Calculation record: density of states near the Fermi level, degree of spin polarisation near the Fermi level and net spin moment per atom of crystals that contain indium

Calculations with PBEsol in SIESTA 5.4.2 gave the density of states near the Fermi level, degree of spin polarisation near the Fermi level and net spin moment per atom of 7 crystals that contain indium, which the table reports. The crystal structures were relaxed beforehand with PBE. The calculations do not determine the mean atomic mass, which the formula gives.

| crystal | DOS within 0.2 eV of the Fermi level (states/eV per atom) | mean atomic mass (u) | degree of spin polarisation (%) | net moment per atom (μB) |
|---|---|---|---|---|
| Li2VInO4 (P2/m) | 0.4 | 30 | 100.0 | 0.25 |
| GaInCuO4 (R3m) | 0.3 | 45 | 84.1 | 0.14 |
| VInSi2S2 (P4mm) | 0.5 | 48 | 45.9 | 0.11 |
| In2CuSnO6 (P-6m2) | 0.2 | 51 | 50.2 | 0.10 |
| InCoNi (P6_3/mmc) | 1.3 | 77 | 48.7 | 0.32 |
| TiIn (WC type) | 1.5 | 81 | 12.1 | 0.08 |
| InCoAgSb (Pmn2_1) | 0.6 | 101 | 18.7 | 0.13 |

Of all entries, TiIn has the highest density of states near the Fermi level (1.5 states/eV per atom) and In2CuSnO6 the lowest density of states near the Fermi level (0.2 states/eV per atom). As a tendency, the crystals with the higher degrees of spin polarisation near the Fermi level have the lower densities of states near the Fermi level. Compared with In2CuSnO6, Li2VInO4 has a higher degree of spin polarisation near the Fermi level (100.0 % against 50.2 %) but a density of states near the Fermi level that is higher (0.4 states/eV per atom against 0.2 states/eV per atom). This pair runs against the tendency. The mean density of states near the Fermi level is 0.3 states/eV per atom among the 3 crystals that contain oxygen and 1.0 states/eV per atom among the others.